For 11 crystals of three elements I calculated the formation energy and volume per atom with PBE+U, using VASP, and collected the results in the table below.

| crystal | structure | formation energy (eV/atom) | volume per atom (Å³) |
|---|---|---|---|
| Li5Mn7O12 | C2 | -2.12 | 9.84 |
| Gd2Ge2O7 | Fd-3m | -2.98 | 11.80 |
| MnInO3 | P6_3cm | -1.99 | 12.11 |
| Mn3Ge2O8 | P2_1/c | -2.04 | 12.43 |
| Pr2Ni2O5 | Pbam | -2.52 | 12.68 |
| Sr2Ni2O5 | Pbam | -1.95 | 12.86 |
| GdNi9Sn2 | P4/mbm | -0.23 | 13.69 |
| Fe6SiO8 | P6_3mc | -1.49 | 15.19 |
| GdMgAl2 | Pnma | -0.30 | 22.01 |
| Eu3Pd3Bi4 | I-43d | -0.63 | 27.82 |
| EuHgSe2 | Pmc2_1 | -1.32 | 29.12 |

There is a general tendency for the formation energy to be higher when the volume per atom is larger, but it is a tendency, not a strict rule. EuHgSe2 and GdNi9Sn2 go against the trend. The volume per atom is larger for EuHgSe2 (29.12 Å³ versus 13.69 Å³), but the formation energy of EuHgSe2 (-1.32 eV/atom) is lower than that of GdNi9Sn2 (-0.23 eV/atom).